# Bulk modulus, Young's modulus, maximum zone-centre phonon frequency without LO shift and volume per atom for a set of crystals that contain iron

Calculated with SevenNet-0 in SevenNet, the bulk modulus, Young's modulus, maximum zone-centre phonon frequency without LO shift and volume per atom of 15 crystals that contain iron are collected in the table below.

| crystal | structure | bulk modulus (GPa) | Young's modulus (GPa) | max. phonon at Γ, no LO shift (cm⁻¹) | volume per atom (Å³) |
|---|---|---|---|---|---|
| Fe8ReW3 | P3m1 | 258.8 | 216.6 | 445 | 12.0 |
| Fe7CoPt8 | Cmmm | 189.5 | 161.5 | 191 | 13.9 |
| Fe2NiPt3 | P2/m | 172.0 | 139.2 | 188 | 13.7 |
| MnFeCo5Pt | Pmmm | 163.2 | 127.4 | 214 | 11.6 |
| LaHfFe4Si4 | C2/m | 161.6 | 154.1 | 430 | 14.7 |
| Sc3FeBC3 | Cm | 153.8 | 143.1 | 1041 | 11.6 |
| MnFe2Co2Ni7 | Amm2 | 149.6 | 153.0 | 286 | 11.0 |
| MnFeCo6 | P4/mmm | 136.8 | 147.3 | 221 | 10.9 |
| Cr3Fe4 | C2/m | 130.5 | 115.1 | 234 | 11.3 |
| InFeO3 | cubic perovskite | 124.0 | 104.3 | 597 | 11.4 |
| FeNiF4 | Cmmm | 111.9 | 80.0 | 488 | 12.1 |
| Mn3Ga2Fe3 | Amm2 | 94.4 | 95.5 | 255 | 12.0 |
| V4FeS8 | F-43m | 73.5 | 87.7 | 365 | 17.0 |
| Fe4Ni | Fmmm | 69.7 | 123.5 | 269 | 11.4 |
| EuFe2AsP | I4mm | 68.2 | 74.8 | 377 | 16.2 |

Bulk modulus and Young's modulus tend to rise together here, with some exceptions. Against the tendency, Fe2NiPt3 shows a higher bulk modulus than MnFe2Co2Ni7 (172.0 GPa vs. 149.6 GPa), while its Young's modulus is lower (139.2 GPa vs. 153.0 GPa).

Another departure from the trend involves MnFeCo5Pt and MnFeCo6. Although the bulk modulus of MnFeCo5Pt is higher (163.2 GPa versus 136.8 GPa), its Young's modulus of 127.4 GPa is lower than the value of 147.3 GPa for MnFeCo6. At the top of the Young's modulus range sits Fe8ReW3 with 216.6 GPa. At the bottom is EuFe2AsP with 74.8 GPa.